A look at crystals that contain cobalt through their net spin moment per atom, product of resistivity and mean free path, Fermi velocity and Drude plasma energy

For 6 crystals that contain cobalt, we calculated the net spin moment per atom, product of resistivity and mean free path, Fermi velocity and Drude plasma energy with PBEsol, using VASP 6.6.1. The results are collected in the table that follows.

\begin{tabular}{lrrrr}
\hline
crystal & net moment per atom (μB) & resistivity × mean free path (×10⁻¹⁶ Ω m²) & mean Fermi velocity (×10⁵ m/s) & Drude plasma energy (eV) \\
\hline
Co2PdPt (Pmmm) & 1.11 & 6.377 & 3.1 & 6.528 \\
CoCu2Ag (R-3m) & 0.39 & 8.313 & 4.2 & 6.498 \\
CoNiPd2 (P2/m) & 0.83 & 6.181 & 2.5 & 6.089 \\
AlCo2Ni (C2/m) & 0.66 & 6.822 & 2.1 & 5.062 \\
AlCo (P3m1) & 0.56 & 8.955 & 2.4 & 4.680 \\
AlCoNiPt (Pmmm) & 0.42 & 8.666 & 2.4 & 4.353 \\
\hline
\end{tabular}

There is a general tendency in the table for a larger product of resistivity and mean free path to go along with a smaller net spin moment per atom. One exception is AlCo. Its product of resistivity and mean free path of 8.955 ×10⁻¹⁶ Ω m² is larger than the 8.313 ×10⁻¹⁶ Ω m² of CoCu2Ag, but its net spin moment per atom, at 0.56 μB, is larger than that of CoCu2Ag, at 0.39 μB. If we separate the 3 crystals that contain aluminium from the rest, the mean net spin moment per atom comes to 0.55 μB for that group and 0.78 μB for the others. Of all the crystals in the table, Co2PdPt has the largest net spin moment per atom, at 1.11 μB, and CoCu2Ag has the smallest, at 0.39 μB.